**Survey of crystals of space group F-43m that contain copper: Poisson's ratio, elastic constant C44 and minimum optical phonon frequency**

Below are 8 crystals of space group F-43m that contain copper with their Poisson's ratio, elastic constant C44 and minimum optical phonon frequency. Every value comes from a MACE-MPA-0 calculation in MACE.

```
crystal    Poisson's ratio  C44 (GPa)  min. optical phonon at Γ (cm⁻¹)
InCuIr4O8           0.4551         10                            85.04
TaAlCuAg            0.4163         80                           115.95
InNiCu2             0.4057         74                           132.25
AlNiCu2             0.3839        111                           154.95
AlCoCuRh            0.3311        108                           173.72
Al4CdCuO8           0.3224         98                           128.31
ZnIn4CuO8           0.3190         61                            72.50
MgAl4CuO8           0.2938        118                           157.41
```

MgAl4CuO8 has the highest elastic constant C44 in the table, 118 GPa, and InCuIr4O8 has the lowest, at 10 GPa. In general, the elastic constant C44 is higher where the minimum optical phonon frequency is higher, though not in every case.

The tendency does not hold for InCuIr4O8 and ZnIn4CuO8. The minimum optical phonon frequency of InCuIr4O8 is higher (85.04 cm⁻¹ against 72.50 cm⁻¹), but its elastic constant C44 is lower (10 GPa against 61 GPa). Averaged over the 3 crystals that contain indium, the elastic constant C44 is 48 GPa. For the remaining crystals it is 103 GPa.